The density of states near the Fermi level, band gap and lattice parameter a of crystals of space group Fm-3m that contain oxygen from calculation

The density of states near the Fermi level, band gap and lattice parameter a reported here for 12 crystals of space group Fm-3m that contain oxygen are calculated values. I obtained them with PBEsol, as implemented in GPAW 26.7.0, and list them in the table.

```
crystal    DOS within 0.2 eV of the Fermi level (states/eV per atom)  band gap (eV)   a (Å)
BaBiO3                                                          0.10          0.000  8.7166
Ca2ReWO6                                                        0.29          0.000  7.8260
Al2SnPbO6                                                       0.44          0.000  7.4833
TiPb2BiO6                                                       0.20          0.000  8.2327
Sr2ScReO6                                                       0.42          0.000  7.9719
Ca2TiBiO6                                                       0.19          0.000  8.1368
Sr2ReWO6                                                        0.30          0.000  7.9024
Sr2TiBiO6                                                       0.20          0.000  8.2122
HfV2PbO6                                                        0.57          0.000  7.5867
Ba2ReWO6                                                        0.33          0.000  8.0270
Fe2SnPbO6                                                       0.40          0.000  7.6256
V2GePbO6                                                        0.36          0.000  7.6232
```

The lattice parameter a and the density of states near the Fermi level broadly run against each other in this table. A larger lattice parameter a usually comes with a lower density of states near the Fermi level. The trend breaks down for Sr2ScReO6 relative to Ca2ReWO6. Its lattice parameter a is larger, at 7.9719 Å against 7.8260 Å, but its density of states near the Fermi level is higher, at 0.42 states/eV per atom against 0.29 states/eV per atom. Along Ca2ReWO6 7.8260 Å, Sr2ReWO6 7.9024 Å, Ba2ReWO6 8.0270 Å, where one element descends its group, each step brings a rise in the lattice parameter a. The mean lattice parameter a is 8.3246 Å among the 4 crystals that contain bismuth and 7.7558 Å among those that do not.